I ran SCAN calculations in VASP for 12 point defects in crystals that contain oxygen, and the table below gives the maximum atomic spin moment and maximum gap near the Fermi level that came out of them. For the structures, I took the ones previously relaxed with r2SCAN.

| crystal | crystal structure | defect | max. spin moment of an atom (μB) | max. gap near the Fermi level (eV) |
|---|---|---|---|---|
| K3TaO8 | I-42m | K vacancy (4-fold site), cell of 23 atoms | 0.1 | 3.816 |
| AgReO4 | I4_1/a | Ag vacancy, cell of 47 atoms | 0.1 | 2.470 |
| SnSiO4 | C222_1 | Sb-doped, cell of 24 atoms | 0.2 | 1.512 |
| K2TaNbO6 | Fm-3m | Ta vacancy, cell of 39 atoms | 0.5 | 1.315 |
| Ta2O5 | C2/c | 10% N | 0.5 | 1.728 |
| Ta2NbSbO10 | Cm | 10% N | 0.6 | 1.261 |
| SiO2 | C2 | 12.5% N | 0.6 | 3.945 |
| ZrHf3O8 | P-42m | Hf vacancy (site 2 of 2), cell of 23 atoms | 0.7 | 2.584 |
| LiHO | – | H vacancy, sheet, cell of 23 atoms | 0.7 | 2.499 |
| ZrO2 | Pca2_1 | Zr vacancy, cell of 23 atoms | 0.8 | 2.835 |
| BiVO4 | I4_1/amd | Si-doped, cell of 36 atoms | 0.9 | 1.674 |
| MgZn2O3 | Imm2 | 10% Mn | 4.4 | 0.832 |

I looked for a link between the maximum gap near the Fermi level and the maximum atomic spin moment, but within this table there is none that stands out.